**Films that contain aluminium: surface energy, mean nearest-neighbour distance, minimum direct gap and ionisation energy**

Here we look at 15 films that contain aluminium. For each one, the surface energy, mean nearest-neighbour distance, minimum direct gap and ionisation energy were calculated with PBEsol, using Quantum ESPRESSO 7.5.

```
crystal            crystal structure    film  surface energy (J/m²)  mean nearest-neighbour distance (Å)  minimum direct gap (eV)  ionisation energy (eV)
AlSb(110)                zinc blende  17.5 Å                  0.635                               2.6557                      1.2                    4.85
AlIn5As6(010)                     Cm  19.2 Å                  0.555                               2.5593                      0.5                    4.91
Al3Sb2P(110)                  Cmc2_1  12.5 Å                  0.675                               2.4452                      1.3                    5.17
AlGa2In2P5(11-20)                R3m   7.9 Å                  0.747                               2.3723                      1.6                    5.40
AlGaInN3(100)                   C2/m  22.5 Å                  2.167                               2.0595                      0.2                    6.56
AlN(001)                   rock salt  10.1 Å                  1.583                               2.0118                      3.4                    4.86
AlIn3N4(11-20)                  P3m1   5.1 Å                  1.518                               1.9943                      0.5                    5.18
Al4C3(11-20)                    R-3m   8.3 Å                  1.989                               1.9584                      1.2                    4.83
Y2ScAlO6(11-20)                  R-3   5.5 Å                  1.139                               1.9411                      3.8                    6.10
AlGa3In2N6(10-10)               P31m   9.9 Å                  1.601                               1.9284                      1.2                    5.46
Al2CO(11-20)                   P-6m2   3.5 Å                  1.247                               1.9011                      2.5                    5.54
Y2AlGaN4(010)                     Cm   3.5 Å                  0.965                               1.8979                      1.8                    3.82
ScZnAlO4(11-20)                  R3m   6.5 Å                  0.432                               1.8753                      2.6                    5.40
YAlO3(11-20)                    P3m1   5.0 Å                  0.433                               1.8437                      3.5                    6.10
Al2O3(001)                      C2/m  16.4 Å                  1.671                               1.7754                      2.8                    6.63
```

Of the crystals in the table, AlGaInN3(100) has the highest surface energy, at 2.167 J/m², and ScZnAlO4(11-20) has the lowest, at 0.432 J/m². In this table, the minimum direct gap and the surface energy show no clear relation to each other.